Crystals that contain indium: minimum direct gap, mean nearest-neighbour distance and maximum zone-centre phonon frequency without LO shift

For 8 crystals that contain indium, the minimum direct gap, mean nearest-neighbour distance and maximum zone-centre phonon frequency without LO shift were calculated with PBE+D3(BJ), using CP2K 2026.2, and are given below. No calculation was needed for the mean atomic mass, which followed from the formula.

| crystal | structure | minimum direct gap (eV) | mean nearest-neighbour distance (Å) | mean atomic mass (u) | max. phonon at Γ, no LO shift (cm⁻¹) |
|---|---|---|---|---|---|
| Cs2InAgCl6 | Fm-3m | 0.90 | 2.808 | 70.12 | 270.60 |
| AlInAs2 | R3m | 0.49 | 2.502 | 72.91 | 352.32 |
| GaInP2 | R3m | 0.62 | 2.413 | 61.62 | 354.25 |
| Al2InAs3 | P3m1 | 0.80 | 2.485 | 65.59 | 370.17 |
| LiInO2 | R-3m | 2.39 | 2.225 | 38.44 | 478.16 |
| Ga2InN3 | I-4m2 | 0.58 | 2.009 | 49.38 | 637.44 |
| InBSbP | R3m | 0.69 | 2.195 | 69.59 | 684.91 |
| GaInCu2O4 | P-3m1 | 0.88 | 1.925 | 46.95 | 708.49 |

The calculated maximum zone-centre phonon frequency without LO shift was highest for GaInCu2O4 (708.49 cm⁻¹) and lowest for Cs2InAgCl6 (270.60 cm⁻¹). In most cases, a higher maximum zone-centre phonon frequency without LO shift went with a smaller mean nearest-neighbour distance. The tendency did not hold for Al2InAs3 and GaInP2. Al2InAs3 had a maximum zone-centre phonon frequency without LO shift of 370.17 cm⁻¹ and a mean nearest-neighbour distance of 2.485 Å, while GaInP2 had 354.25 cm⁻¹ and 2.413 Å, so the higher maximum zone-centre phonon frequency without LO shift came with the larger mean nearest-neighbour distance.